## Table of distance to the site's neighbours and change in volume per atom for point defects in crystals that contain oxygen

The table lists the distance to the site's neighbours and change in volume per atom of 6 point defects in crystals that contain oxygen, calculated with PBEsol in VASP 6.6.1.

| crystal | crystal structure | defect | mean distance to neighbours (Å) | change in volume (%) |
|---|---|---|---|---|
| HfWO5 | Pm | 5% N | 2.08 | −0.7 |
| NaScSe2O6 | Pnma | Hf-doped, cell of 40 atoms | 2.08 | −0.7 |
| MgCrO4 | Cmcm | 25% Nb | 1.84 | 3.2 |
| GdGa3O6 | Cm | 16.7% N | 1.91 | 1.3 |
| NaScO2 | R-3m | Mg-doped, +4.5% biaxial strain in the (0001) plane, cell of 28 atoms | 2.26 | −2.5 |
| MgCdSn2O6 | R3 | 25% In | 2.18 | 0.5 |

Distance to the site's neighbours and change in volume per atom mostly move in opposite directions here. Compare MgCdSn2O6 with 25% In and HfWO5 with 5% N: the distance to the site's neighbours is 2.18 Å against 2.08 Å, the change in volume per atom 0.5 % against −0.7 %, so MgCdSn2O6 with 25% In combines a larger distance to the site's neighbours with a change in volume per atom that is larger. The change in volume per atom is largest for MgCrO4 with 25% Nb (3.2 %) and smallest for Mg-doped NaScO2 (−2.5 %).